### Calculated formation energies of crystals of three elements

The formation energies given here for 8 crystals of three elements were calculated, with PBE as the method and VASP 6.6.1 as the code. The column with the mean atomic mass needs no calculation, since the formula fixes it.

\begin{tabular}{lrrr}
\hline
crystal & structure & mean atomic mass (u) & formation energy (eV/atom) \\
\hline
Si2GeO6 & C222 & 25.0 & -2.354 \\
B6SbN5 & Cm & 21.4 & -0.409 \\
ScAuGe & P4\_222 & 104.9 & -0.312 \\
Mg4ZnPd & C2/m & 44.8 & -0.298 \\
PrFe6Ge6 & Cmcm & 70.1 & -0.232 \\
V2CuGe4 & Cmcm & 65.1 & -0.065 \\
NiAuBi2 & P-3m1 & 168.4 & -0.057 \\
CdSiAs2 & R3m & 72.6 & 0.043 \\
\hline
\end{tabular}

At the top of the range in formation energy sits CdSiAs2 with 0.043 eV/atom, and at the bottom Si2GeO6 with −2.354 eV/atom. In most cases, the crystal with the higher formation energy also has the higher mean atomic mass. An example that does not fit is V2CuGe4, whose formation energy (−0.065 eV/atom) is higher than that of ScAuGe (−0.312 eV/atom), although its mean atomic mass (65.1 u) is lower than that of ScAuGe (104.9 u).